Calculations with MS2 in GPAW gave the mean nearest-neighbour distance, Fermi velocity and density of states near the Fermi level of 12 crystals of space group P4/mmm, which are listed in the table. The mean atomic mass in the table was not a result of the calculations but followed from the formula.

| crystal | mean atomic mass (u) | mean nearest-neighbour distance (Å) | mean Fermi velocity (×10⁵ m/s) | DOS within 0.2 eV of the Fermi level (states/eV per atom) |
|---|---|---|---|---|
| HfIr | 185 | 2.82 | 5.33 | 0.719 |
| TaPt | 188 | 2.78 | 6.38 | 0.535 |
| TaIr | 187 | 2.78 | 6.53 | 0.715 |
| PdPt | 151 | 2.75 | 3.55 | 1.659 |
| PtRh | 149 | 2.72 | 4.04 | 1.589 |
| VIr | 122 | 2.65 | 4.58 | 1.036 |
| TaCo2Ir | 123 | 2.62 | 3.80 | 0.482 |
| CrIr | 122 | 2.61 | 4.82 | 0.767 |
| TaCu2Ru | 102 | 2.60 | 3.82 | 0.555 |
| Al2Pt | 83 | 2.57 | 7.99 | 0.429 |
| Al2Ir | 82 | 2.55 | 8.39 | 0.326 |
| Al2Rh | 52 | 2.54 | 7.40 | 0.414 |

At the two ends of the range of mean nearest-neighbour distance stood HfIr with 2.82 Å and Al2Rh with 2.54 Å. A larger mean nearest-neighbour distance tended to go with a higher mean atomic mass in this table. HfIr and TaPt did not fit this. The mean nearest-neighbour distance of HfIr was larger (2.82 Å against 2.78 Å), but its mean atomic mass, 185 u, was lower than the 188 u of TaPt.